## Results for crystals of three elements: density of states near the Fermi level and density

Using VASP 6.6.1 at the LDA level, we obtain the density of states near the Fermi level and density of 14 crystals of three elements, listed in the table.

```
crystal                DOS within 0.2 eV of the Fermi level (states/eV per atom)  density (g/cm³)
LiIn2Pd (Heusler)                                                            0.3              8.5
AlCuPd2 (I4/mmm)                                                             0.2              9.6
Sc2AlP3 (P-6m2)                                                              0.2              3.3
Al4SiC2 (R3m)                                                                0.4              2.8
ZrNbO4 (P-4m2)                                                               0.6              6.6
PdSiAs (half-Heusler)                                                        0.5              6.8
CeZrNi4 (F-43m)                                                              1.5              9.4
InTlCo4 (P-6m2)                                                              1.8             11.6
TiInCu2 (Heusler)                                                            0.5              8.5
LiAlAu2 (Heusler)                                                            0.2             12.2
CoPtSi4 (P4/mmm)                                                             0.2              7.3
SrAg2Si2 (I4/mmm)                                                            0.3              6.3
LiPbBi (half-Heusler)                                                        0.3              7.5
Li2AgSn (F-43m)                                                              0.3              6.1
```

For these crystals, knowing the density of states near the Fermi level tells us little about the density.